**A survey of shear modulus, density and volume per atom in crystals that contain titanium**

Using MACE with MACE-MPA-0, the shear modulus, density and volume per atom were calculated for 10 crystals that contain titanium, and the results are gathered in the table.

```
crystal              shear modulus (GPa)  density (g/cm³)  volume per atom (Å³)
TiTa2NbN4 (P2/m)                    85.0            10.98                  10.6
Ti2CuPt (P4mm)                      62.0             9.74                  15.1
ZrHfTi2N4 (Cm)                     128.3             8.04                  10.9
TiNb4VN6 (P3m1)                     98.1             7.41                  10.4
Ti2Ni2SiGe (P2_1/m)                 79.5             6.35                  13.7
Ti4CrMoN6 (C2/m)                   116.2             6.23                   9.4
TiVC (P4/nmm)                      139.8             5.31                  11.5
Ti4SiGe3 (Cm)                       46.5             5.28                  17.2
ZrTiS2O2 (Cmmm)                     46.7             4.06                  16.0
TiSiO4 (F-43m)                      26.8             1.86                  20.9
```

There is a general trend for the volume per atom to be smaller where the shear modulus is higher. TiVC does not fit this tendency: its shear modulus is higher than that of TiNb4VN6 (139.8 GPa against 98.1 GPa), yet its volume per atom is larger (11.5 Å³ against 10.4 Å³). The highest shear modulus in the table belongs to TiVC (139.8 GPa), and the lowest to TiSiO4 (26.8 GPa).